We calculated the ionisation energy and surface energy of 8 films that contain aluminium with r2SCAN, using VASP. The results are listed below.

```
crystal            crystal structure    film  ionisation energy (eV)  surface energy (J/m²)
AlGa2AsP2(11-20)                P3m1   5.9 Å                    5.65                    0.9
Al2GaAs3(010)                   Imm2  12.2 Å                    5.42                    0.9
NbAlO4(001)                     C2/m  18.5 Å                    7.16                    0.9
AlGaIn2P4(010)                    Cm   8.0 Å                    5.65                    0.8
AlSb(110)                zinc blende  10.9 Å                    5.08                    0.7
AlGa2Sb3(11-20)                 P3m1   8.8 Å                    4.86                    0.6
AlInBSb3(010)                     Cm   8.3 Å                    4.84                    0.5
AlGa2InSb4(11-20)                R3m   4.4 Å                    5.13                    0.4
```

The ionisation energy ranges from 4.84 eV for AlInBSb3(010) to 7.16 eV for NbAlO4(001). Compared pair by pair, the crystal whose ionisation energy is higher usually has the higher surface energy too. The tendency does not hold for AlGa2InSb4(11-20) and AlGa2Sb3(11-20). Although AlGa2InSb4(11-20) has a higher ionisation energy (5.13 eV against 4.86 eV), its surface energy of 0.4 J/m² is lower than the 0.6 J/m² of AlGa2Sb3(11-20).